For 10 point defects in crystals that contain mercury, the defect formation energy and gap between filled and empty levels were computed with the unnamed code using PBEsol. The values are collected in the table below.

| crystal | crystal structure | defect | defect formation energy (eV) | gap between filled and empty levels (eV) |
|---|---|---|---|---|
| ZnCdHg2Te4 | I-4 | Zn-on-Hg antisite (site 2 of 2), cell of 32 atoms | −0.400 | 0.08 |
| HgCdSe2 | Cm | O interstitial, cell of 25 atoms | 0.157 | 0.03 |
| Cd5HgSe5S | R3 | Cd interstitial, cell of 25 atoms | 0.642 | 0.59 |
| Hg4TeS3 | P-43m | S vacancy, cell of 31 atoms | 0.988 | 0.46 |
| Zn3Hg2Se5 | Imm2 | Se interstitial, cell of 31 atoms | 1.668 | 0.00 |
| HgCdTe2 | Cm | Te vacancy (site 6 of 6), cell of 35 atoms | 1.730 | 0.37 |
| Cd2Hg2TeSe3 | Pm | Hg vacancy (next to 3 Se and 1 Te), cell of 31 atoms | 1.849 | 0.00 |
| Cd3HgTe2SeS | Cm | Hg vacancy, cell of 31 atoms | 1.956 | 0.00 |
| ZnHg3Te2Se2 | Cm | Te-on-Zn antisite, cell of 32 atoms | 2.023 | 0.00 |
| CdHg4S5 | I-4m2 | Hg interstitial, cell of 31 atoms | 2.058 | 0.00 |

Where the defect formation energy is higher, the gap between filled and empty levels is usually smaller. The tendency is not without exceptions. Thus the Cd interstitial in Cd5HgSe5S has a higher defect formation energy than the Zn-on-Hg antisite in ZnCdHg2Te4 (0.642 eV against −0.400 eV), yet its gap between filled and empty levels is larger: 0.59 eV compared with 0.08 eV.

Defect energies in this section are for neutral defects, with atoms exchanged with the pure elements.